Using the unnamed code, we computed the degree of spin polarisation near the Fermi level, volume per atom and density of 11 crystals that contain lanthanum at the r2SCAN level. The results are listed in the table. The mean atomic mass is included for reference and is fixed by the formula, independent of the calculations.

| crystal | structure | degree of spin polarisation (%) | volume per atom (Å³) | density (g/cm³) | mean atomic mass (u) |
|---|---|---|---|---|---|
| LaTiAl2O6 | R32 | 100 | 10.20 | 5.5 | 33.7 |
| KLaCr2O6 | P4/mmm | 100 | 11.17 | 5.6 | 37.8 |
| LaY2TiO6 | P3m1 | 100 | 13.28 | 5.8 | 46.1 |
| La2TiFeO6 | Fm-3m | 100 | 12.12 | 6.5 | 47.8 |
| La2AlRuO6 | Fm-3m | 99 | 11.57 | 7.2 | 50.2 |
| CaLaRu2O6 | Fm-3m | 86 | 12.11 | 6.5 | 47.7 |
| LaCoO3 | cubic perovskite | 74 | 11.08 | 7.4 | 49.2 |
| SrLaFe2O5 | P4/mmm | 62 | 13.03 | 5.9 | 46.5 |
| BaLaCo2O6 | P4/mmm | 55 | 11.56 | 7.0 | 49.0 |
| LaTiPt2 | Heusler | 52 | 20.52 | 11.7 | 144.2 |
| LaCoSi | P4/nmm | 18 | 20.15 | 6.2 | 75.3 |

Although the mean atomic mass is almost identical for LaY2TiO6 (46.1 u) and SrLaFe2O5 (46.5 u), the degree of spin polarisation near the Fermi level differs markedly, at 100 % and 62 %, respectively. A higher mean atomic mass is, for most of the crystals, accompanied by a lower degree of spin polarisation near the Fermi level. For La2AlRuO6 and SrLaFe2O5 the trend is reversed: La2AlRuO6 has the higher mean atomic mass of the two (50.2 u against 46.5 u), while its degree of spin polarisation near the Fermi level is higher (99 % against 62 %). The 3 crystals that contain cobalt have a mean degree of spin polarisation near the Fermi level of 49 %, compared with 87 % for the remaining crystals.